The table below covers 15 films with (010) faces. Its columns give the mean nearest-neighbour distance and work function. None of these values was measured. They come from PBE calculations in GPAW 26.7.0.

```
crystal	crystal structure	film	mean nearest-neighbour distance (Å)	work function (eV)
ZrHf3O8(010)	Cmmm	3.5 Å	2.0602	5.802
ZrHfO4(010)	Cmmm	3.5 Å	2.0605	5.704
TaWO4(010)	Cmmm	7.1 Å	1.9693	5.188
WMo(010)	Cmmm	6.8 Å	2.6885	4.731
TaMo(010)	Cmmm	7.0 Å	2.7522	4.698
TaW(010)	Cmmm	4.6 Å	2.6790	4.697
Pt2SiGe(010)	P2_1/m	7.4 Å	2.4213	4.694
CoNi2Ge3(010)	–	10 Å, Co at the surface	2.3789	4.584
WMoSi2Ge2(010)	Amm2	9.3 Å	2.5577	4.321
HfTi2TaSi4(010)	–	10 Å, Ta at the surface	2.5051	4.272
Co2CuAuSi4(010)	–	12 Å, Au at the surface	2.3295	4.257
AuPtSn8(010)	C222	17.6 Å	2.8187	4.023
Al7Cu(010)	Cmmm	5.8 Å	2.6755	4.013
TiTaNbC3(010)	Imm2	4.4 Å	2.1391	3.450
LiCo2CuSi4(010)	–	12 Å, Li at the surface	2.3395	2.545
```

ZrHf3O8(010) has the largest work function in the table, at 5.802 eV. LiCo2CuSi4(010) has the smallest work function, at 2.545 eV. Knowing the mean nearest-neighbour distance of a crystal in this table does not tell you much about its work function.

The 3 crystals that contain oxygen have a mean work function of 5.565 eV. For the others the mean is 4.190 eV. The mean nearest-neighbour distance of Co2CuAuSi4(010) is 2.3295 Å, that of LiCo2CuSi4(010) is 2.3395 Å. These are close. Yet the work function is 4.257 eV for Co2CuAuSi4(010) and 2.545 eV for LiCo2CuSi4(010).